For 8 crystals of three elements, the minimum direct gap and effective electron mass given here were calculated with PW91, using FLEUR. The structural parameters on which these values rest were obtained in an earlier relaxation with LDA. Unlike the other columns, the mean atomic mass is obtained from the formula alone and not from the calculations.

\begin{tabular}{lrrr}
\hline
crystal & minimum direct gap (eV) & electron mass (mₑ) & mean atomic mass (u) \\
\hline
TiPbO4 (Cmmm) & 0.9 & 0.293 & 53.2 \\
KMgSb (P4/nmm) & 1.4 & 0.281 & 61.7 \\
LiGaO2 (P4/mmm) & 1.6 & 0.206 & 27.2 \\
La2I3Br3 (Amm2) & 1.9 & 1.125 & 112.3 \\
AlAgO2 (R-3m) & 2.3 & 0.318 & 41.7 \\
Al3AsP2 (P3m1) & 2.5 & 0.323 & 36.3 \\
NaAlO2 (R-3m) & 5.4 & 0.408 & 20.5 \\
LiAlO2 (R-3m) & 7.0 & 0.543 & 16.5 \\
\hline
\end{tabular}

The largest minimum direct gap in the table belongs to LiAlO2 (7.0 eV), the smallest to TiPbO4 (0.9 eV). A tendency can be seen for the mean atomic mass to be lower in those crystals whose minimum direct gap is larger. La2I3Br3 and TiPbO4 illustrate that the relation is not strict: La2I3Br3 has the larger minimum direct gap of the two (1.9 eV against 0.9 eV), yet the higher mean atomic mass (112.3 u against 53.2 u). The 4 crystals that contain aluminium have a mean minimum direct gap of 4.3 eV, against 1.4 eV for the remaining entries.